## Table of work function and density of states near the Fermi level for films that contain nickel

All values of work function and density of states near the Fermi level in this table come from r2SCAN calculations performed with VASP 6.6.1 on 6 films that contain nickel. For every crystal, the structure entering these calculations had first been relaxed with PBEsol.

| crystal | crystal structure | film | work function (eV) | DOS within 0.2 eV of the Fermi level (states/eV per atom) |
|---|---|---|---|---|
| TlNi2Se2(101) | I4/mmm | 11.0 Å | 4.9 | 0.81 |
| NiAg2Sn(100) | Pmn2_1 | 4.6 Å | 4.3 | 0.53 |
| TiNiSi2(001) | Pmmn | 4.8 Å | 3.9 | 0.49 |
| Ni3S2(10-11) | R32 | 12.0 Å | 4.6 | 0.48 |
| NiPdGe(100) | P4/nmm | 7.2 Å | 4.6 | 0.42 |
| MnNiSb(110) | half-Heusler | 10.3 Å | 4.6 | 0.36 |

Here the density of states near the Fermi level and the work function appear to be largely unrelated. With 0.81 states/eV per atom, TlNi2Se2(101) shows the highest density of states near the Fermi level in the table, while the lowest density of states near the Fermi level, 0.36 states/eV per atom, belongs to MnNiSb(110).